This table gives calculated mean nearest-neighbour distance and maximum atomic spin moment for 12 films with (111) faces. The calculations used PBEsol and were run in VASP.

| crystal | crystal structure | film | mean nearest-neighbour distance (Å) | max. spin moment of an atom (μB) |
|---|---|---|---|---|
| Cs2IrCl6(111) | Fm-3m | 17.5 Å | 2.5977 | 0.6 |
| Fe3Ni(111) | Cu3Au type | 10.0 Å | 2.4562 | 2.6 |
| MnPt3(111) | Cu3Au type | 8.9 Å | 2.6962 | 3.9 |
| Ni3Mo2Si4(111) | – | 9 Å, Mo at the surface | 2.3119 | 1.4 |
| Co2Ni3(111) | – | 10 Å, Co at the surface | 2.4186 | 1.7 |
| CoRu(111) | – | 8 Å, Ru at the surface | 2.4436 | 1.1 |
| NdPt3(111) | Cu3Au type | 4.7 Å | 2.7736 | 2.9 |
| Ti2V7(111) | – | 8 Å, Ti at the surface | 2.4844 | 0.4 |
| Mn6Fe9Pt5(111) | – | 11 Å, Mn at the surface | 2.5795 | 3.3 |
| Fe(111) | – | 7 Å, Fe at the surface | 2.3343 | 2.7 |
| CoPt(111) | – | 8 Å, Pt at the surface | 2.4205 | 1.7 |
| Fe2Co3Si4(111) | – | 9 Å, Fe at the surface | 2.2721 | 2.7 |

Of all entries, MnPt3(111) has the largest maximum atomic spin moment (3.9 μB) and Ti2V7(111) the smallest maximum atomic spin moment (0.4 μB). The mean nearest-neighbour distance does not follow the maximum atomic spin moment in any clear way.